# Surface energy and mean nearest-neighbour distance of films with (110) faces

For 13 films with (110) faces we compute the surface energy and mean nearest-neighbour distance with EAM, using LAMMPS, and collect the results in the table below.

| crystal | crystal structure | film | surface energy (J/m²) | mean nearest-neighbour distance (Å) |
|---|---|---|---|---|
| Al(110) | fcc | 17.0 Å | 1.006 | 2.850 |
| TiTa(110) | CsCl type | 6.9 Å | 1.699 | 2.809 |
| Nb(110) | bcc | 11.7 Å | 2.040 | 2.790 |
| Ta(110) | bcc | 9.4 Å | 1.967 | 2.785 |
| TaW2Mo2(110) | I4/mmm | 9.0 Å | 2.252 | 2.716 |
| W4Mo(110) | C2/m | 12.7 Å | 2.871 | 2.702 |
| PdPt(110) | I4_1/amd | 5.6 Å | 2.165 | 2.633 |
| NiMo(110) | P4/nmm | 11.1 Å | 1.928 | 2.554 |
| Cu(110) | fcc | 5.1 Å | 1.472 | 2.488 |
| CoCu3(110) | Pmmm | 4.1 Å | 1.609 | 2.487 |
| NiCu2(110) | C2/m | 9.9 Å | 2.563 | 2.484 |
| Fe3Ni(110) | Fm-3m | 6.0 Å | 1.573 | 2.417 |
| AlCo(110) | CsCl type | 10.0 Å | 2.837 | 2.402 |

Among these crystals, W4Mo(110) has the highest surface energy, 2.871 J/m², and Al(110) the lowest, 1.006 J/m². The mean nearest-neighbour distance does not follow the surface energy in any evident way here.